The 12 crystals of space group I-4m2 that contain selenium in the table were treated with Stillinger-Weber in LAMMPS, and their lattice parameter a, elastic constant C44, Poisson's ratio and transverse speed of sound are given as calculated.

```
crystal     a (Å)  C44 (GPa)  Poisson's ratio  transverse speed of sound (km/s)
Zn3Se2S     3.947      39.63            0.315                             2.572
Zn3TeSe2    4.112      33.68            0.316                             2.401
Hg5SeS4     4.171      27.79            0.341                             1.713
Cd3SeS2     4.173      42.54            0.235                             2.703
Cd2HgSeS2   4.183      36.84            0.276                             2.289
ZnHg2Se3    4.184      22.85            0.335                             1.673
Zn2HgTe2Se  4.240      27.55            0.336                             1.772
Cd5TeSe2S2  4.256      35.45            0.258                             2.366
Zn2CdTe2Se  4.280      30.94            0.313                             2.049
ZnCd2Te2Se  4.384      25.21            0.299                             1.977
Cd2HgTe2Se  4.457      24.01            0.305                             1.757
Cd3Te2Se    4.470      26.68            0.288                             1.972
```

No crystal in the table exceeds Cd3SeS2 in elastic constant C44, at 42.54 GPa, and none falls below ZnHg2Se3, at 22.85 GPa. Crystals with a higher elastic constant C44 tend to have a higher transverse speed of sound as well. Hg5SeS4 is an exception: its elastic constant C44 is higher than that of ZnCd2Te2Se (27.79 GPa against 25.21 GPa), yet its transverse speed of sound is lower (1.713 km/s against 1.977 km/s). Averaged over the 5 crystals that contain sulfur, the elastic constant C44 is 36.45 GPa, against 27.27 GPa for the rest.